Crystals that contain phosphorus: volume per atom, maximum zone-centre phonon frequency without LO shift and Debye temperature

Table contents: volume per atom, maximum zone-centre phonon frequency without LO shift and Debye temperature of 7 crystals that contain phosphorus, from LDA calculations performed with CP2K 2026.2.

```
crystal,volume per atom (Å³),"max. phonon at Γ, no LO shift (cm⁻¹)",elastic Debye temperature (K)
Cd2Sn2AsP3 (C2),25.019,337.59,280.39
ZnPbP2 (I-42d),22.556,351.04,298.47
ScAlP2 (P3m1),22.380,394.21,303.83
In2PN (P-4m2),19.672,448.91,314.24
AlGa2SbP2 (P3m1),22.378,405.57,364.41
AlGa3P4 (P-4m2),19.789,460.48,463.59
GaAlP2 (P-4m2),19.866,443.15,485.93
```

A higher maximum zone-centre phonon frequency without LO shift is mostly accompanied by a higher Debye temperature. In2PN deviates from this trend: its maximum zone-centre phonon frequency without LO shift (448.91 cm⁻¹) exceeds that of AlGa2SbP2 (405.57 cm⁻¹), yet its Debye temperature (314.24 K) is lower than that of AlGa2SbP2 (364.41 K). GaAlP2 has the highest Debye temperature in the table (485.93 K), and Cd2Sn2AsP3 has the lowest Debye temperature (280.39 K).